## Table of mean nearest-neighbour distance and surface energy for films that contain aluminium

I calculated the mean nearest-neighbour distance and surface energy of 14 films that contain aluminium with PET-OMAD-S in UPET, and the table below lists the results.

```
crystal           crystal structure    film  mean nearest-neighbour distance (Å)  surface energy (J/m²)
AlGaO3(11-20)                   R3c   7.3 Å                               1.8484                    1.7
Al2GaIn2P5(010)                  Cm   6.0 Å                               2.3765                    0.9
Ga3AlAs4(11-20)                 R3m   4.0 Å                               2.4057                    0.6
Al2Ga2InAs5(010)                 Cm   4.1 Å                               2.4304                    0.6
AlTlAsP(11-20)                 P3m1   6.2 Å                               2.4410                    0.5
AlGa2As3(100)                  Imm2   6.0 Å                               2.4449                    0.7
Al2Pd(111)             antifluorite  10.3 Å                               2.5029                    1.1
AlPt(001)                     P2_13   7.4 Å                               2.5252                    1.6
AlCu(110)                    P4/mmm   5.9 Å                               2.5498                    1.3
AlRu(110)                 CsCl type   8.4 Å                               2.5549                    2.3
AlInCu(110)            half-Heusler   6.5 Å                               2.5714                    1.0
AlGaInSb3(100)                 Imm2   8.9 Å                               2.6820                    0.5
Al2Cd(100)                   I4/mmm   6.1 Å                               2.7893                    0.8
BaAl4(100)                   I4/mmm  11.3 Å                               2.8262                    0.8
```

I find no clear relation between the mean nearest-neighbour distance and the surface energy in this table. Similar mean nearest-neighbour distance, different surface energy: AlRu(110) has 2.5549 Å and 2.3 J/m², AlInCu(110) has 2.5714 Å and 1.0 J/m². The mean nearest-neighbour distance runs from 1.8484 Å for AlGaO3(11-20) up to 2.8262 Å for BaAl4(100).